For 6 crystals of two elements, the volume per atom, minimum optical phonon frequency and maximum zone-centre phonon frequency without LO shift were calculated with LDA, using SIESTA, and are given below.

| crystal | volume per atom (Å³) | min. optical phonon at Γ (cm⁻¹) | max. phonon at Γ, no LO shift (cm⁻¹) |
|---|---|---|---|
| SnSb5 (R32) | 27.0 | -31 | 104.26 |
| MgZr3 (Pm-3n) | 21.3 | 91 | 268.75 |
| Ge3Pb (Cmcm) | 26.9 | 29 | 264.04 |
| MoC (WC type) | 10.1 | 573 | 631.94 |
| In2Ni (I4/mcm) | 17.5 | 91 | 220.68 |
| SiGe2 (I-4m2) | 21.7 | 79 | 407.26 |

Of the crystals in the table, SnSb5 had the largest volume per atom, at 27.0 Å³, and MoC the smallest, at 10.1 Å³. Crystals with a higher minimum optical phonon frequency mostly had a smaller volume per atom.

With LDA, volumes tend to come out slightly too small, and densities correspondingly slightly too high. Negative entries in the phonon table denoted imaginary frequencies. Their presence indicated that the structure was not stable in the form computed.